# Point defects in crystals that contain iridium: defect formation energy, outward shift of the neighbours and maximum shift of a host atom

We calculated the defect formation energy, outward shift of the neighbours and maximum shift of a host atom of 14 point defects in crystals that contain iridium. The method was PET-OMat-S. The calculations ran in UPET 0.3.1.

```
crystal     crystal structure                                                             defect  defect formation energy (eV)  mean outward shift of neighbours (Å)  max. shift of a host atom (Å)
LaIrSi3                  I4mm                                       La vacancy, cell of 24 atoms                           4.5                                −0.027                            0.1
YIr2Si2                P4/nmm                         Si vacancy (5-fold site), cell of 29 atoms                           3.7                                −0.087                            0.1
Ti6Al16Ir7              Fm-3m                  Ti-on-Ir antisite (site 2 of 2), cell of 29 atoms                           3.3                                 0.065                            0.2
TiIrSi                   Pnma                                Si-on-Ti antisite, cell of 24 atoms                           3.2                                 0.008                            0.3
Al4CoCu2Ir               Cmm2                         Al vacancy (site 3 of 3), cell of 31 atoms                           2.5                                −0.032                            0.1
La2Ir2I              P6_3/mmc                                La-on-Ir antisite, cell of 30 atoms                           2.2                                −0.135                            0.6
Al4CoIr2                 R-3m                 Ir-on-Al antisite (13-fold site), cell of 28 atoms                           2.1                                 0.010                            0.1
PtIr7                    Cmmm                         Ir vacancy (site 3 of 4), cell of 31 atoms                           1.6                                −0.025                            0.1
CuIr                   P4/mmm                                       Cu vacancy, cell of 31 atoms                           1.4                                −0.043                            0.0
Ir                        hcp                                       Ir vacancy, cell of 35 atoms                           1.3                                −0.048                            0.1
CoIrSi2                  P2_1                                       Ir vacancy, cell of 31 atoms                           1.2                                −0.103                            0.2
PtIr                     R-3m                                       Pt vacancy, cell of 31 atoms                           1.0                                −0.057                            0.1
PdPt2IrSi4                 Pm  Ir-on-Pt antisite (next to 2 Pd, 2 Pt and 6 Si), cell of 32 atoms                          −0.2                                −0.018                            0.1
Al4CuIr                  I422                                Ir-on-Cu antisite, cell of 24 atoms                          −0.9                                 0.001                            0.1
```

The Ti-on-Ir antisite in Ti6Al16Ir7 has the largest outward shift of the neighbours, with 0.065 Å. The La-on-Ir antisite in La2Ir2I has the smallest, with −0.135 Å. Compare the defect formation energy with the outward shift of the neighbours. No clear pattern appears. We consider neutral defects only. The defect energies refer to exchange of atoms with the pure elements.